### Values of band gaps for crystals that contain chlorine

Calculated band gaps are given here for 11 crystals that contain chlorine. The method is PBEsol, and the program is GPAW 26.7.0 with local orbitals. Relaxation of the structures was done separately, with r2SCAN. No calculation enters the mean atomic mass. It is fixed by the composition.

| crystal | structure | band gap (eV) | mean atomic mass (u) |
|---|---|---|---|
| CsYBr2Cl2 | R3m | 3.891 | 75.4 |
| CsPbCl3 | cubic perovskite | 1.925 | 89.3 |
| NaSr2SiCl | P4mm | 0.000 | 52.4 |
| KAs4ClO6 | P6/mmm | 3.096 | 39.2 |
| Cs2SnPbBr2Cl4 | I4/mmm | 0.965 | 89.3 |
| RbYBr2Cl2 | R3m | 3.936 | 67.5 |
| Cs2SnPbCl6 | Fm-3m | 1.280 | 80.4 |
| AgCl | rock salt | 0.717 | 71.7 |
| K2PtCl4 | P4/mmm | 1.513 | 59.3 |
| YTeCl | P6_3mc | 1.569 | 84.0 |
| K2GeSnCl6 | Pm | 3.068 | 48.2 |

Sorting the table by the band gap does not bring the mean atomic masses into any clear order. Split the table by whether the crystals contain yttrium. The 3 that do have a mean band gap of 3.132 eV. The others have a mean of 1.571 eV.